Calculated formation energy and band gap of crystals of four elements

Here 17 crystals of four elements are set out with their formation energy and band gap. None of these figures is measured: each was computed with PBEsol in the unnamed plane-wave code.

```
crystal	structure	formation energy (eV/atom)	band gap (eV)
GaCuTeS	Cc	-0.40	0.55
Al2InBiAs2	P3m1	-0.13	0.00
Ga5AsP3N	Imm2	-0.29	0.46
Th3FePt2Pb3	P-6	-0.53	0.00
Sr2LaTaO6	Pmm2	-3.01	2.38
Ti3V3Al2C4	P-3m1	-0.73	0.00
AlIn5As3N3	P3m1	0.05	0.00
LaLuSc2O6	I-42m	-3.46	3.41
GaCuC2O6	R-3	-1.32	0.66
KLaHfO4	P4/nmm	-3.13	3.38
HfSiGe2O8	Pm	-2.36	1.81
WMoSi2C4	P3m1	0.19	0.00
KScNb2O6	P4/mmm	-2.53	0.00
Co3Pd2PtO6	C2/m	-0.91	0.00
BeCd5Se3S3	P3m1	-0.60	0.59
Mg2HfTiO6	P4/mmm	-2.59	1.16
TaCu3Se3S	R3m	-0.52	1.58
```

The 3 crystals that contain lanthanum have a mean band gap of 3.06 eV, while the others average 0.49 eV. The formation energy and the band gap broadly move in opposite directions: the crystals with a higher formation energy are, for the most part, those with a smaller band gap. This does not hold for every pair. Although the formation energy of TaCu3Se3S (-0.52 eV/atom) is higher than that of KScNb2O6 (-2.53 eV/atom), the band gap of TaCu3Se3S is larger: 1.58 eV against 0.00 eV.